This table gives the band gap and effective electron mass for 9 crystals of three elements. The values come from calculations with PBE+D3(BJ), done in VASP. The column with the mean atomic mass is not a computed result. It is derived from the formula.

```
crystal            band gap (eV)  electron mass (mₑ)  mean atomic mass (u)
Hg3B2O6 (R-3c)              2.51               1.480                 65.40
Ag2TeO3 (Pma2)              1.33               0.700                 65.22
SnSiO4 (C2)                 2.56               0.617                 35.13
TaSbCl8 (Cmmm)              1.09               0.571                 58.63
Mg3Sn5O8 (P4mm)             1.03               0.556                 49.65
Hf3TeS5 (R3)                0.59               0.511                 91.49
Sn2SeS3 (P-3m1)             1.01               0.427                 68.76
CaZnO2 (I4_1/amd)           2.40               0.336                 34.36
CuAgCl2 (P-4m2)             0.50               0.295                 60.58
```

Of all crystals in the table, Hg3B2O6 has the largest effective electron mass, at 1.480 mₑ. The smallest effective electron mass belongs to CuAgCl2, at 0.295 mₑ. In most cases, a larger effective electron mass goes with a larger band gap. Mg3Sn5O8 does not fit the pattern when set beside CaZnO2. Its effective electron mass is larger (0.556 mₑ against 0.336 mₑ). Its band gap is smaller (1.03 eV against 2.40 eV).

The band gaps here come from PBE+D3(BJ). Such values are usually smaller than measured ones.